Crystals that contain tin: mean nearest-neighbour distance and density

For 12 crystals that contain tin, the mean nearest-neighbour distance and density given below were calculated at the PBEsol level using the unnamed code. Mean atomic mass is included as a quantity fixed by the formula, independent of the calculations.

```
crystal,structure,mean nearest-neighbour distance (Å),density (g/cm³),mean atomic mass (u)
Au2PdSn3,P-3m1,2.77,11.071,142.75
SnSb,Pmna,3.06,7.239,120.23
Ge2Sn3C,P3m1,2.42,5.885,85.57
CdCu2SnSeS3,Cm,2.34,5.156,66.67
Si5Ge5Sn2,P3m1,2.42,4.384,61.75
Zn2SnS3,P-3m1,2.58,5.260,57.61
Zn2Sn3O5,R-3m,2.30,7.171,56.69
Na9Sn4,Cmcm,3.12,3.135,52.44
Si3Sn,P3m1,2.42,3.623,50.74
NaLaSn2O6,P4/mmm,2.17,6.238,49.53
HfSiSn2O8,P2,1.90,7.277,47.67
Si4SnC5,R3m,1.90,4.242,29.11
```

A higher mean atomic mass is, for the most part, accompanied by a larger mean nearest-neighbour distance. Ge2Sn3C and Na9Sn4 run against this tendency. The mean atomic mass of Ge2Sn3C is higher (85.57 u against 52.44 u), yet its mean nearest-neighbour distance is smaller (2.42 Å against 3.12 Å).